**Computed elastic constant C13 and density for a set of crystals of space group I4/mmm**

The data set covers 13 crystals of space group I4/mmm. For each of them the elastic constant C13 and density were calculated in SevenNet 0.13.0 with SevenNet-l3i5, and the results are listed in the table.

```
crystal      C13 (GPa)  density (g/cm³)
LiZn2Tl           35.2             7.71
HfTa2C3          123.9            13.67
ZrH2             122.6             5.55
Au2BC2            29.4            10.09
BaYAs             29.2             5.70
Cs2RbF3           11.4             4.15
HfH2             117.1            11.51
LaCo2C2           72.0             7.43
Ba2Sr2P2O         19.0             4.35
Au8Sn            110.6            16.65
Al3Mo             92.9             4.82
Na4MnTe2Cl2        8.9             3.27
TaGa2Ni          118.0            10.32
```

Of all entries, Au8Sn has the highest density, at 16.65 g/cm³, while Na4MnTe2Cl2 has the lowest density, at 3.27 g/cm³. A higher density mostly goes together with a higher elastic constant C13 in this set, with some exceptions. An example that runs the other way is Au2BC2, whose density of 10.09 g/cm³ is higher than the 5.55 g/cm³ of ZrH2, while its elastic constant C13, 29.4 GPa, is lower than the 122.6 GPa found for ZrH2.